# Point defects in crystals that contain indium: defect formation energy, maximum shift of a host atom and density of states near the Fermi level

The table below lists the defect formation energy, maximum shift of a host atom and density of states near the Fermi level of 9 point defects in crystals that contain indium, all calculated with PBEsol in VASP 6.6.1.

| crystal | crystal structure | defect | defect formation energy (eV) | max. shift of a host atom (Å) | DOS within 0.4 eV of the Fermi level (states/eV per atom) |
|---|---|---|---|---|---|
| Al3InAsN3 | P3m1 | As-on-N antisite (next to 1 Al), +3% biaxial strain in the (0001) plane, cell of 32 atoms | 2.40 | 0.794 | 0.1 |
| ScAlInAs3 | P3m1 | In interstitial, cell of 25 atoms | 1.33 | 2.196 | 0.3 |
| Al3InC3 | P-6m2 | H interstitial, cell of 29 atoms | −0.47 | 0.156 | 0.2 |
| YIn3N4 | Pm-3m | Y vacancy, cell of 31 atoms | 9.61 | 0.065 | 0.6 |
| Ga2InSbAs2 | P3m1 | Sb vacancy, cell of 23 atoms | 2.47 | 0.373 | 0.1 |
| In3Sb2As | P-3m1 | In interstitial, cell of 25 atoms | 0.78 | 0.807 | 0.4 |
| GaIn2Sb3 | P3m1 | Sb-on-In antisite (site 1 of 2), cell of 24 atoms | 1.40 | 0.188 | 0.2 |
| AgInTe2 | R-3m | Te-on-Ag antisite, cell of 28 atoms | 0.28 | 0.122 | 0.4 |
| Mg5In | P-62m | Mg vacancy (next to 3 In and 9 Mg), cell of 35 atoms | 0.51 | 0.087 | 0.4 |

No clear trend links the density of states near the Fermi level to the defect formation energy among the entries listed. Of the crystals listed, the Y vacancy in YIn3N4 has the highest defect formation energy, 9.61 eV, and the H interstitial in Al3InC3 the lowest, −0.47 eV.

Each defect is neutral, and its energy is given for atoms exchanged with the pure elements.